**Crystals of space group R-3m that contain sulfur: Poisson's ratio, minimum optical phonon frequency and Debye temperature**

For this report, 9 crystals of space group R-3m that contain sulfur were studied. Their Poisson's ratio, minimum optical phonon frequency and Debye temperature, as calculated with PBEsol in the unnamed plane-wave code, are shown in the table.

```
crystal   Poisson's ratio  min. optical phonon at Γ (cm⁻¹)  elastic Debye temperature (K)
Sc2GeS               0.30                           189.56                         390.14
Sc2SeS               0.28                           171.38                         418.63
CoNiS2               0.36                           110.14                         360.52
Sn2SeS3              0.23                            52.80                         264.97
SnPb6S7              0.27                            25.80                         238.33
Ir3Sn2S2             0.29                           -35.00                         302.24
Sc2Ni3S2             0.30                           -40.59                         417.26
Ge2SeS               0.20                           -85.14                         375.09
Ti2Ni3S2             0.32                          -100.19                         445.25
```

The minimum optical phonon frequency ranges from -100.19 cm⁻¹ for Ti2Ni3S2 up to 189.56 cm⁻¹ for Sc2GeS. Knowing the minimum optical phonon frequency of a crystal here does not say much about its Debye temperature. The mean minimum optical phonon frequency is 106.78 cm⁻¹ for the 3 crystals that contain scandium and -5.26 cm⁻¹ for the others.

It is worth explaining the negative values in the phonon table. They are imaginary frequencies, and an imaginary frequency indicates that the structure is unstable in its current form.